# Calculated defect formation energy and maximum shift of a host atom across zinc vacancies

For 10 zinc vacancies, we calculate the defect formation energy and maximum shift of a host atom with PBE, running the calculations in VASP, and collect the results in the table below.

| crystal | crystal structure | defect | defect formation energy (eV) | max. shift of a host atom (Å) |
|---|---|---|---|---|
| MgZn3Cd2O6 | P3m1 | Zn vacancy (site 3 of 3), cell of 35 atoms | 5.159 | 0.643 |
| Zn5CdO6 | P3m1 | Zn vacancy (site 2 of 5), cell of 35 atoms | 5.157 | 0.297 |
| MgZn3O4 | P3m1 | Zn vacancy (site 2 of 3), cell of 31 atoms | 5.285 | 0.278 |
| ZnCdO2 | P3m1 | Zn vacancy (site 2 of 2), cell of 31 atoms | 5.032 | 0.243 |
| Zn2SeS | P-4m2 | Zn vacancy, cell of 31 atoms | 3.515 | 0.155 |
| Zn2CdS3 | R3 | Zn vacancy (site 2 of 2), cell of 23 atoms | 4.055 | 0.146 |
| MgZnO2 | R-3m | Zn vacancy, cell of 31 atoms | 4.581 | 0.136 |
| Zn3Ni2Si | Fd-3m | Zn vacancy, cell of 23 atoms | 1.214 | 0.097 |
| ZnS | wurtzite | Zn vacancy, cell of 35 atoms | 4.039 | 0.071 |
| Mg2ZnCu3 | R-3m | Zn vacancy, cell of 23 atoms | 1.216 | 0.066 |

Where the maximum shift of a host atom is larger, the defect formation energy tends to be higher too. Compare the Zn vacancy in Zn2SeS with the Zn vacancy in MgZnO2. The maximum shift of a host atom is larger for the Zn vacancy in Zn2SeS, 0.155 Å against 0.136 Å, and still the defect formation energy of the Zn vacancy in Zn2SeS is lower: 3.515 eV against 4.581 eV. These are neutral defects, with energies given for atoms exchanged with the pure elements.